Table of mean nearest-neighbour distance, effective hole mass and band gap for crystals that contain tantalum

This table lists mean nearest-neighbour distance, effective hole mass and band gap for 6 crystals that contain tantalum. All values were calculated with PBEsol in Quantum ESPRESSO 7.5.

| crystal | mean nearest-neighbour distance (Å) | hole mass (mₑ) | band gap (eV) |
|---|---|---|---|
| Na2TaNbO6 (P4/m) | 2.08 | 1.64 | 1.9 |
| YTaGe2O8 (I-4m2) | 1.82 | 2.58 | 3.7 |
| YTaO4 (P2/c) | 1.98 | 1.86 | 4.0 |
| TaIrSn (half-Heusler) | 2.67 | 0.70 | 0.9 |
| LiLaTa2O7 (I-4m2) | 2.01 | 1.48 | 2.3 |
| TaNb2VO10 (Pm) | 1.83 | 2.26 | 1.6 |

A larger effective hole mass tends to go with a smaller mean nearest-neighbour distance. Na2TaNbO6 and LiLaTa2O7 run against this tendency. The effective hole mass of Na2TaNbO6 is larger, at 1.64 mₑ against 1.48 mₑ. Yet its mean nearest-neighbour distance is larger, at 2.08 Å against 2.01 Å. The effective hole mass ranges from 0.70 mₑ for TaIrSn to 2.58 mₑ for YTaGe2O8.